Here you will find 9 crystals with the cubic perovskite structure, each with its shear modulus, elastic constant C11 and formation energy as calculated in SevenNet at the SevenNet-l3i5 level.

| crystal | shear modulus (GPa) | C11 (GPa) | formation energy (eV/atom) |
|---|---|---|---|
| LaAlO3 | 113.33 | 306.2 | −3.3083 |
| SrTiO3 | 99.72 | 300.5 | −3.1439 |
| AlInO3 | 85.78 | 294.6 | −1.8494 |
| CaTaO3 | 52.47 | 394.3 | −2.7625 |
| LaAuO3 | 42.03 | 368.9 | −1.3919 |
| ScInO3 | 30.59 | 203.7 | −1.8045 |
| KHgCl3 | 9.28 | 44.8 | −1.1365 |
| KPbBr3 | 7.03 | 44.2 | −1.2930 |
| LiPbBr3 | 6.40 | 43.1 | −0.9273 |

The shear modulus mostly rises along with the elastic constant C11. It does not hold for CaTaO3 and LaAlO3. Here the crystal with the higher elastic constant C11, CaTaO3 (394.3 GPa against 306.2 GPa), is also the one whose shear modulus is lower (52.47 GPa against 113.33 GPa). Of all the crystals listed, CaTaO3 comes out with the highest elastic constant C11 (394.3 GPa), while LiPbBr3 has the lowest (43.1 GPa).